### Crystals of two elements: electronic permittivity and band gap

For 7 crystals of two elements, we calculated the electronic permittivity and band gap with HLE16 in VASP, and the results are listed in the table. Before these calculations, the structures had been relaxed with r2SCAN, which is not the method used for the values here.

```
crystal    structure  electronic relative permittivity  band gap (eV)
ZnTe     zinc blende                               6.4          2.119
BeTe     zinc blende                               6.3          3.230
Ca3N2           R-3c                               5.4          1.962
ZnSe     zinc blende                               5.1          2.620
BeSe     zinc blende                               5.1          4.103
BeS      zinc blende                               4.5          4.622
HfO2            Pbcn                               4.4          4.770
```

Here electronic permittivity and band gap tend to go in opposite directions: where the electronic permittivity is higher, the band gap is mostly smaller. ZnTe and Ca3N2 run against this: ZnTe has the higher electronic permittivity (6.4 against 5.4), yet its band gap is larger (2.119 eV against 1.962 eV). Of all the crystals listed, ZnTe has the highest electronic permittivity (6.4) and HfO2 the lowest (4.4).